Results for crystals that contain carbon: mean nearest-neighbour distance and formation energy

This table lists the mean nearest-neighbour distance and formation energy of 10 crystals that contain carbon, calculated with PBEsol in VASP 6.6.1. The mean atomic mass is taken from the formula rather than from the calculations.

\begin{tabular}{lrrr}
\hline
crystal & mean nearest-neighbour distance (Å) & formation energy (eV/atom) & mean atomic mass (u) \\
\hline
TiTa2MoC2 (P3m1) & 2.14 & -0.56 & 88.29 \\
ZrHf2C2N (I4mm) & 2.27 & -1.36 & 81.04 \\
Ti2GaC (R-3m) & 2.27 & -0.80 & 44.37 \\
Si3Ge2PbC6 (P31m) & 1.93 & 0.31 & 42.40 \\
NbVC2 (Imma) & 2.13 & -0.52 & 41.97 \\
Si5Sn3C6 (R3m) & 1.96 & 0.75 & 40.62 \\
Ti5NbC2N2 (C2) & 2.08 & -1.17 & 38.43 \\
SrC2 (P-1) & 1.76 & 0.08 & 37.21 \\
Si2SnC3 (Cmc2\_1) & 1.93 & 0.09 & 35.15 \\
SiC3N4 (Pm) & 1.49 & 0.12 & 15.02 \\
\hline
\end{tabular}

On the whole, a higher mean atomic mass goes along with a larger mean nearest-neighbour distance in this table. Si3Ge2PbC6 and Ti5NbC2N2 go against the trend. With 42.40 u against 38.43 u, Si3Ge2PbC6 has the higher mean atomic mass, yet its mean nearest-neighbour distance of 1.93 Å is smaller than the 2.08 Å of Ti5NbC2N2.